Computed formation energy and density of states near the Fermi level for a set of crystals of space group Imm2 that contain nitrogen

This entry collects formation energy and density of states near the Fermi level for 6 crystals of space group Imm2 that contain nitrogen. The values come from PBEsol calculations carried out in VASP. No calculation is needed for the mean atomic mass, which is determined by the formula.

```
crystal     formation energy (eV/atom)  mean atomic mass (u)  DOS within 0.2 eV of the Fermi level (states/eV per atom)
Ti3MoCN                          -0.91                  44.3                                                        0.5
TiVWN3                           -1.09                  54.1                                                        0.6
Hf2Ti2AlN5                       -1.77                  55.0                                                        0.3
TiMo3CN                          -0.51                  60.3                                                        0.5
TiTaNbN3                         -1.45                  60.6                                                        0.4
V4Ru4N                           -0.19                  69.1                                                        0.9
```

Of the crystals listed, V4Ru4N has the highest density of states near the Fermi level (0.9 states/eV per atom) and Hf2Ti2AlN5 the lowest (0.3 states/eV per atom). As a rule, though not always, a higher density of states near the Fermi level comes with a higher formation energy. Compare TiVWN3 and TiMo3CN: the density of states near the Fermi level is higher for TiVWN3 (0.6 states/eV per atom as opposed to 0.5 states/eV per atom), yet the formation energy of TiVWN3 is lower, at -1.09 eV/atom against -0.51 eV/atom.